Crystals that contain tantalum compared by volume per atom and density

This entry covers 9 crystals that contain tantalum. Their volume per atom and density were calculated with rev-vdW-DF2, using VASP 6.6.1. The column of mean atomic mass comes from the formula, not from the calculations.

| crystal | structure | volume per atom (Å³) | density (g/cm³) | mean atomic mass (u) |
|---|---|---|---|---|
| ZrTa2SnS8 | P2 | 21.820 | 5.25 | 69.03 |
| TaPtTe2Se2 | P3m1 | 24.874 | 8.78 | 131.53 |
| TaReSn2S8 | P2/m | 21.692 | 5.49 | 71.75 |
| TaW3Se8 | P-6m2 | 20.960 | 9.01 | 113.69 |
| TaSiSnC | P3m1 | 16.815 | 8.39 | 84.94 |
| TaReMo2S8 | P2/m | 17.817 | 6.33 | 67.96 |
| Ta2PtSnSe8 | P3m1 | 23.112 | 7.83 | 108.95 |
| TaPtTe4 | P2/m | 27.207 | 9.02 | 147.74 |
| Ti2TaNbSi4 | Pmmm | 15.149 | 6.60 | 60.24 |

The volume per atom is largest for TaPtTe4, with 27.207 Å³. It is smallest for Ti2TaNbSi4, with 15.149 Å³. Where the volume per atom is larger, the mean atomic mass is mostly higher too.

Compare ZrTa2SnS8 with TaW3Se8. The volume per atom of ZrTa2SnS8 is larger, at 21.820 Å³ versus 20.960 Å³. Its mean atomic mass, at 69.03 u versus 113.69 u, is lower all the same. The 3 crystals that contain platinum have a mean volume per atom of 25.064 Å³. The others have a mean of 19.042 Å³.